**Notes on Fermi velocity and phonon-limited resistivity at 300 K in crystals of space group Cmmm**

For each of 12 crystals of space group Cmmm, the Fermi velocity and phonon-limited resistivity at 300 K were calculated with PBEsol, using the unnamed code, and are entered in the table.

```
crystal  mean Fermi velocity (×10⁵ m/s)  resistivity from phonons at 300 K (μΩ cm)
Cu3Rh                             3.875                                       7.97
TiW                               4.189                                      19.36
Nb3Pd                             4.627                                      17.86
Nb3Au                             4.659                                      15.91
TiW3                              4.740                                       9.21
CuPt3                             5.038                                       5.48
TaW                               6.618                                       6.45
TaMo3                             7.157                                       5.17
NbMo                              7.919                                       4.73
Al3Cu                            10.290                                       4.81
Al3Ag                            10.568                                       5.63
AgAu3                            11.603                                       2.59
```

AgAu3 has the highest Fermi velocity, at 11.603 ×10⁵ m/s. Cu3Rh has the lowest, at 3.875 ×10⁵ m/s. On the whole, crystals with a higher phonon-limited resistivity at 300 K have a lower Fermi velocity, though not without exception.

The trend fails for Nb3Pd and Cu3Rh. Although the phonon-limited resistivity at 300 K of Nb3Pd is higher (17.86 μΩ cm, against 7.97 μΩ cm), its Fermi velocity is higher, at 4.627 ×10⁵ m/s against 3.875 ×10⁵ m/s. A further case: phonon-limited resistivity at 300 K is 5.63 μΩ cm for Al3Ag and 5.17 μΩ cm for TaMo3, so Al3Ag has the higher phonon-limited resistivity at 300 K. Even so, the Fermi velocity of Al3Ag (10.568 ×10⁵ m/s) is higher than that of TaMo3 (7.157 ×10⁵ m/s).